We calculated the density, mean nearest-neighbour distance and formation energy of 11 crystals of space group C2/m with LDA in the unnamed plane-wave code, and the results are listed below.

| crystal | density (g/cm³) | mean nearest-neighbour distance (Å) | formation energy (eV/atom) |
|---|---|---|---|
| TiO2 | 3.8 | 1.84 | −3.4021 |
| LaScO3 | 5.6 | 2.09 | −3.7346 |
| Zn3CdO4 | 7.6 | 2.10 | −1.4485 |
| Ti5WC6 | 7.1 | 2.12 | −0.8434 |
| Nb6C5N | 8.1 | 2.18 | −0.7648 |
| BaBiO3 | 8.2 | 2.23 | −2.1325 |
| LaYO3 | 6.5 | 2.26 | −3.7919 |
| Zr6C5N | 7.0 | 2.31 | −1.1639 |
| ZrSiGe2Se8 | 5.7 | 2.47 | −0.3148 |
| FeCo2Pt | 13.2 | 2.47 | −0.0029 |
| Mg3Cd4 | 6.2 | 2.95 | −0.0760 |

On the whole, crystals with a higher formation energy also have a larger mean nearest-neighbour distance, though not every pair follows this. Not all crystals follow this pattern. The formation energy is higher for Zn3CdO4 (−1.4485 eV/atom) than for LaYO3 (−3.7919 eV/atom), whereas the mean nearest-neighbour distance of Zn3CdO4 (2.10 Å) is smaller than that of LaYO3 (2.26 Å). Ti5WC6 is a further exception. Its formation energy is higher than that of BaBiO3 (−0.8434 eV/atom against −2.1325 eV/atom), yet its mean nearest-neighbour distance is smaller than that of BaBiO3 (2.12 Å against 2.23 Å). Taking the 5 crystals that contain oxygen on their own, their formation energy averages −2.9019 eV/atom. For the remaining crystals the mean is −0.5276 eV/atom.